### Calculated distance to the site's neighbours and density of states near the Fermi level of point defects in crystals that contain silicon

The distance to the site's neighbours and density of states near the Fermi level listed here for 12 point defects in crystals that contain silicon are calculated values (revTPSS, VASP 6.6.1).

```
crystal      crystal structure                      defect  mean distance to neighbours (Å)  DOS within 0.4 eV of the Fermi level (states/eV per atom)
WSiGe                     I4mm                      20% Ta                             2.68                                                      0.243
Ni2Si                     Pnma                      25% Al                             2.44                                                      0.422
W2Si3Ge                 I4_1md  Sn-doped, cell of 24 atoms                             2.72                                                      0.167
PtSi                      Pnma                      25% Sb                             2.80                                                      0.301
PdPt3Si2                  C222  Au-doped, cell of 24 atoms                             2.72                                                      0.294
SiSn                       R3m                      20% Ga                             2.60                                                      0.246
NbSiC2                    P3m1                      25% Ga                             2.02                                                      0.293
Ta5Si3                P6_3/mcm  Nb-doped, cell of 32 atoms                             2.63                                                      0.613
TaWMo2Si8                 Pmmm                    6.25% In                             2.72                                                      0.252
SiGe2Sn                   P3m1                    12.5% Bi                             2.74                                                      0.176
Co3NiSi8                  Pmmm  Cu-doped, cell of 24 atoms                             2.36                                                      0.190
Ti4Ni4Si3Ge                 Pm                    12.5% Sc                             2.74                                                      0.576
```

The distance to the site's neighbours ranges from 2.02 Å for NbSiC2 with 25% Ga to 2.80 Å for PtSi with 25% Sb. No pattern connecting density of states near the Fermi level and distance to the site's neighbours emerges from this table. Close in density of states near the Fermi level (0.294 states/eV per atom, 0.293 states/eV per atom), Au-doped PdPt3Si2 and NbSiC2 with 25% Ga are clearly apart in distance to the site's neighbours (2.72 Å, 2.02 Å).